Crystals of space group Cmcm: calculated maximum zone-centre phonon frequency without LO shift and minimum optical phonon frequency

For this numerical experiment the maximum zone-centre phonon frequency without LO shift and minimum optical phonon frequency of 11 crystals of space group Cmcm were calculated with PET-OMat-S, using UPET, and the results are collected in the following table.

\begin{tabular}{lrr}
\hline
crystal & max. phonon at Γ, no LO shift (cm⁻¹) & min. optical phonon at Γ (cm⁻¹) \\
\hline
CrB & 822.58 & 280.4 \\
MgSiO3 & 785.60 & 192.9 \\
CaSi & 377.46 & 148.5 \\
NaMgVO4 & 898.90 & 98.5 \\
Na2MoO4 & 836.26 & 40.8 \\
Na2SO4 & 1126.40 & 27.1 \\
ZrCuAgS3 & 328.61 & 11.4 \\
CsCu2I3 & 143.02 & -38.2 \\
LiZrCuS3 & 336.24 & -38.4 \\
CsAu2Br3 & 188.47 & -43.7 \\
CsInCl2 & 151.37 & -46.1 \\
\hline
\end{tabular}

At the upper end of the minimum optical phonon frequency values stands CrB with 280.4 cm⁻¹, and at the lower end stands CsInCl2 with -46.1 cm⁻¹. A general tendency emerges from the data, in that a higher maximum zone-centre phonon frequency without LO shift is usually found in crystals with a higher minimum optical phonon frequency. An exception to the trend appears when MgSiO3 is compared with Na2SO4. The minimum optical phonon frequency of MgSiO3, 192.9 cm⁻¹, is higher than that of Na2SO4, 27.1 cm⁻¹, and still its maximum zone-centre phonon frequency without LO shift is lower, 785.60 cm⁻¹ against 1126.40 cm⁻¹. A second departure from this tendency appears for CrB and NaMgVO4: although CrB has the higher minimum optical phonon frequency (280.4 cm⁻¹ against 98.5 cm⁻¹), its maximum zone-centre phonon frequency without LO shift of 822.58 cm⁻¹ is lower than the 898.90 cm⁻¹ found for NaMgVO4. For the 3 crystals that contain caesium, the mean minimum optical phonon frequency is -42.7 cm⁻¹, and for all other crystals in the table it is 95.1 cm⁻¹. Negative numbers in the following table of phonon frequencies represent imaginary frequencies. Their presence means that the structure is not stable in the form considered here.